## Lattice parameter a, transverse speed of sound and Young's modulus of crystals of space group P-4m2 that contain sulfur

We begin with a table of 6 crystals of space group P-4m2 that contain sulfur and their lattice parameter a, transverse speed of sound and Young's modulus. The values come from calculations with r2SCAN, carried out in the unnamed code.

| crystal | a (Å) | transverse speed of sound (km/s) | Young's modulus (GPa) |
|---|---|---|---|
| Hg2TeS | 4.433 | 1.0 | 23.5 |
| CdHgTeS | 4.423 | 1.4 | 33.1 |
| MgCdS2 | 4.087 | 2.3 | 51.4 |
| CuInS2 | 3.932 | 2.4 | 72.7 |
| Zn2SeS | 3.909 | 2.6 | 85.1 |
| Al3CuP2S2 | 3.808 | 3.9 | 112.1 |

Whichever crystal comes first by transverse speed of sound comes last by lattice parameter a, and the whole order is reversed in the same way. The lattice parameter a ranges from 3.808 Å for Al3CuP2S2 to 4.433 Å for Hg2TeS.